# Calculated volume per atom and density for crystals of space group P4_2/nnm

For 7 crystals of space group P4_2/nnm I computed the volume per atom and density using PBE as implemented in VASP. The values are collected below. Mean atomic masses follow from the formulas and are given here only for comparison.

```
crystal  volume per atom (Å³)  mean atomic mass (u)  density (g/cm³)
AlO2                     11.1                    20              3.0
MgSe2                    31.5                    61              3.2
ZrB2                     17.8                    38              3.5
NbP2                     20.5                    52              4.2
InO2                     15.8                    49              5.2
Sb2Se3                   30.7                    96              5.2
PtS2                     23.4                    86              6.1
```

MgSe2 has the largest volume per atom in the table, 31.5 Å³, and AlO2 the smallest, 11.1 Å³. On the whole, the volume per atom is larger where the mean atomic mass is higher. An exception I find is InO2, whose mean atomic mass (49 u) is higher than that of ZrB2 (38 u) while its volume per atom (15.8 Å³) is smaller than that of ZrB2 (17.8 Å³).